### Table of minimum optical phonon frequency and lattice parameter a for crystals with the half-Heusler structure

For each of 8 crystals with the half-Heusler structure, the table gives minimum optical phonon frequency and lattice parameter a. Values are results of PET-OMat-S calculations carried out with UPET 0.3.1.

```
crystal  min. optical phonon at Γ (cm⁻¹)  a (Å)
InCuSn                               113  6.415
LiMgAl                               185  6.288
HfAlAu                               153  6.282
MnPtSb                               161  6.229
MnPdSb                               155  6.220
MnNiSb                               177  5.915
PdSiC                                 90  5.457
ZnHF                                 133  4.975
```

Of the crystals listed, LiMgAl has the highest minimum optical phonon frequency, at 185 cm⁻¹, and PdSiC the lowest, at 90 cm⁻¹. No clear relation between the minimum optical phonon frequency and the lattice parameter a is apparent in this table. For the 3 crystals in the table that contain antimony, the minimum optical phonon frequency averages 164 cm⁻¹. The remaining crystals average 135 cm⁻¹. Replacing one element by the next one down its group does not shift the minimum optical phonon frequency in a consistent direction: MnNiSb 177 cm⁻¹, MnPdSb 155 cm⁻¹, MnPtSb 161 cm⁻¹.